For 7 crystals that contain iridium, the table gives shear modulus and density. The values come from PET-MAD-S 1.6 calculations that I run in UPET 0.3.1. The mean atomic mass is not a calculated result. It follows from the formula alone.

<table>
<tr><th>crystal</th><th>mean atomic mass (u)</th><th>shear modulus (GPa)</th><th>density (g/cm³)</th></tr>
<tr><td>IrMoO5 (Pmma)</td><td>52.60</td><td>59.0</td><td>7.6</td></tr>
<tr><td>Al8Cu2PtIr (P422)</td><td>60.85</td><td>29.5</td><td>6.6</td></tr>
<tr><td>Ir2RuWO8 (Cmm2)</td><td>66.45</td><td>100.0</td><td>10.2</td></tr>
<tr><td>IrWO4 (Cmmm)</td><td>73.34</td><td>93.3</td><td>11.1</td></tr>
<tr><td>PtIrSi2 (Pmn2_1)</td><td>110.87</td><td>101.7</td><td>12.6</td></tr>
<tr><td>Sr2Ta2GaIr4 (C2/m)</td><td>152.86</td><td>39.2</td><td>11.5</td></tr>
<tr><td>HfTaIr6 (Fm-3m)</td><td>189.09</td><td>193.4</td><td>20.8</td></tr>
</table>

I see a tendency for the density to be higher in crystals whose shear modulus is higher. Ir2RuWO8 and Sr2Ta2GaIr4 go against this: Ir2RuWO8 has the higher shear modulus (100.0 GPa against 39.2 GPa), yet its density is lower, 10.2 g/cm³ against 11.5 g/cm³. The shear modulus ranges from 29.5 GPa for Al8Cu2PtIr up to 193.4 GPa for HfTaIr6.